# Computed distance to the site's neighbours, density of states near the Fermi level and change in volume per atom of point defects in crystals that contain vanadium

The table below covers 8 point defects in crystals that contain vanadium. Its columns give the distance to the site's neighbours, density of states near the Fermi level and change in volume per atom. None of these values was measured. They come from PBEsol calculations in VASP.

| crystal | crystal structure | defect | mean distance to neighbours (Å) | DOS within 0.4 eV of the Fermi level (states/eV per atom) | change in volume (%) |
|---|---|---|---|---|---|
| V2H | I4_1/amd | 25% N | 1.8949 | 0.6 | 2.853 |
| VZn3 | Cu3Au type | Nb-doped, cell of 32 atoms | 2.7138 | 0.5 | 1.279 |
| ScVSi2S2 | P4mm | Al-doped, cell of 24 atoms | 2.6300 | 0.5 | 1.096 |
| TaVBe2B2 | P-6m2 | W-doped, cell of 24 atoms | 2.3786 | 0.2 | 1.094 |
| V3B2 | P4/mbm | Ti-doped, cell of 30 atoms | 2.2881 | 0.4 | 0.928 |
| VCo2WSi2 | Pmc2_1 | 25% Ni | 2.5789 | 0.7 | 0.426 |
| NbVN2 | P-6m2 | 11.1% Ta | 2.1850 | 0.2 | 0.035 |
| VFeN2 | P-4m2 | Mn-doped, cell of 32 atoms | 1.8127 | 0.8 | −0.915 |

In this table, the density of states near the Fermi level and the distance to the site's neighbours show no clear relation.